Calculated density, mean nearest-neighbour distance and band gap of crystals of space group Cmcm

The following table gathers 11 crystals of space group Cmcm. For each of them, the density, mean nearest-neighbour distance and band gap were obtained by calculation with PBE in ABINIT. As a rule, PBE slightly overestimates volumes, so the densities it gives are slightly too low.

```
crystal	density (g/cm³)	mean nearest-neighbour distance (Å)	band gap (eV)
NaMgVO4	3.1	1.8370	3.6
Li4GeS2O2	2.5	2.0241	1.9
Si	2.1	2.3531	0.5
NaClO4	2.3	1.6309	5.4
LiMgVO4	3.1	1.8057	3.4
RbSrCl3	2.8	2.9852	5.1
CsSrCl3	3.0	3.0296	5.2
Al	2.5	2.7928	0.0
Li4GeO4	3.1	1.8588	4.2
Li4GeS4	2.2	2.3185	2.0
LiClO4	2.2	1.5643	5.7
```

The band gap and the density do not appear to be related in any clear way for these crystals.